Summary of ionisation energy and electron affinity in single layers

Below are ionisation energy and electron affinity of 9 single layers, all computed with LDA using SIESTA. The geometries come from an earlier PBE+D3(BJ) relaxation.

\begin{tabular}{lrr}
\hline
crystal & ionisation energy (eV) & electron affinity (eV) \\
\hline
MnBi2Te2Se2 & 4.9 & 4.15 \\
As & 4.4 & 4.09 \\
InS & 6.5 & 4.76 \\
WMoSe2S2 & 5.8 & 4.18 \\
HfSnS4 & 6.6 & 6.47 \\
SnSeS & 6.4 & 5.54 \\
BiSbTe2Se & 5.3 & 4.56 \\
Bi2Se3 & 6.3 & 5.36 \\
BiSb3Te3Se3 & 5.3 & 4.98 \\
\hline
\end{tabular}

The electron affinity spans from 4.09 eV for As to 6.47 eV for HfSnS4. Crystals whose electron affinity is larger tend to have a higher ionisation energy as well. One case against the tendency is Bi2Se3 versus InS: electron affinity 5.36 eV against 4.76 eV, but ionisation energy 6.3 eV against 6.5 eV, so the ionisation energy of Bi2Se3 is lower.